Calculated c-axis product of resistivity and mean free path and elastic constant C11 for 10 crystals that contain cobalt are tabulated here. Method: PBEsol, program: VASP.

| crystal | structure | c-axis product of resistivity and mean free path (×10⁻¹⁶ Ω m²) | C11 (GPa) |
|---|---|---|---|
| FeCo | WC type | 4.05 | 548 |
| Co2NiIr | P4/mmm | 7.03 | 366 |
| HfCo2Si2 | I4/mmm | 8.16 | 327 |
| TaCo2Rh | P4/mmm | 9.21 | 430 |
| CoCu2Ag | P-6m2 | 9.39 | 244 |
| ScCo2Si2 | I4/mmm | 10.12 | 270 |
| CoNiSi2 | P4/mmm | 10.52 | 246 |
| AlCo2Ge2 | P-3m1 | 21.20 | 240 |
| NbAlCoCu | P4mm | 27.51 | 261 |
| TiAlCoPt | P4mm | 30.93 | 212 |

The c-axis product of resistivity and mean free path tends to fall as the elastic constant C11 rises, with some exceptions. Not every pair follows this. For NbAlCoCu the elastic constant C11 is 261 GPa, for CoCu2Ag it is 244 GPa, yet the c-axis product of resistivity and mean free path of NbAlCoCu, at 27.51 ×10⁻¹⁶ Ω m², is larger than the 9.39 ×10⁻¹⁶ Ω m² of CoCu2Ag. Mean elastic constant C11: 238 GPa for the 3 crystals that contain aluminium, 347 GPa for the rest. The elastic constant C11 of CoCu2Ag is 244 GPa, that of AlCo2Ge2 is 240 GPa, nearly the same. The c-axis product of resistivity and mean free path is 9.39 ×10⁻¹⁶ Ω m² for CoCu2Ag but 21.20 ×10⁻¹⁶ Ω m² for AlCo2Ge2. Of all entries, FeCo has the highest elastic constant C11 at 548 GPa, while TiAlCoPt has the lowest at 212 GPa.